# Point defects in crystals that contain phosphorus, calculated defect formation energy and density of states near the Fermi level

We ran PBE calculations in Quantum ESPRESSO for 12 point defects in crystals that contain phosphorus. The table shows the resulting defect formation energy and density of states near the Fermi level.

\begin{tabular}{lrrrr}
\hline
crystal & crystal structure & defect & defect formation energy (eV) & DOS within 0.4 eV of the Fermi level (states/eV per atom) \\
\hline
Ga2PN & P3m1 & Ga vacancy (next to 1 N), cell of 35 atoms & 2.2 & 0.123 \\
Ga4PN3 & P3m1 & Ga vacancy (site 2 of 4), cell of 31 atoms & 0.6 & 0.101 \\
MoP & Amm2 & Mo interstitial, +2\% biaxial strain in the (10-10) plane, cell of 33 atoms & 7.9 & 0.480 \\
AlGaSbP & R3m & Ga-on-Al antisite, cell of 28 atoms & 0.1 & 0.053 \\
ZnSnAsP & R3m & Zn-on-Sn antisite, cell of 28 atoms & 0.1 & 0.218 \\
TiCu4As2P2 & P4/mmm & Cu vacancy, cell of 35 atoms & 0.0 & 0.498 \\
Ni3Sn2PCl & R3m & Sn vacancy (7-fold site), cell of 27 atoms & 1.4 & 0.560 \\
TaNb2P3 & P-6m2 & P vacancy (next to 3 Nb and 3 Ta), cell of 23 atoms & 4.2 & 0.407 \\
Sc2PBr3 & P4/mmm & P-on-Br antisite (2-fold site), cell of 24 atoms & 2.9 & 0.342 \\
AlIn2SbP2 & I4mm & Sb-on-P antisite (next to 5 In), cell of 30 atoms & -0.1 & 0.308 \\
Hg2PBr & R3m & Br vacancy, cell of 27 atoms & 2.1 & 0.175 \\
InP3 & R-3m & P interstitial, cell of 33 atoms & 2.2 & 0.126 \\
\hline
\end{tabular}

We see no clear pattern between density of states near the Fermi level and defect formation energy in this set. The highest defect formation energy in the table belongs to the Mo interstitial in MoP, at 7.9 eV. The lowest belongs to the Sb-on-P antisite in AlIn2SbP2, at -0.1 eV. The defects are neutral. Their energies are for atoms exchanged with the pure elements.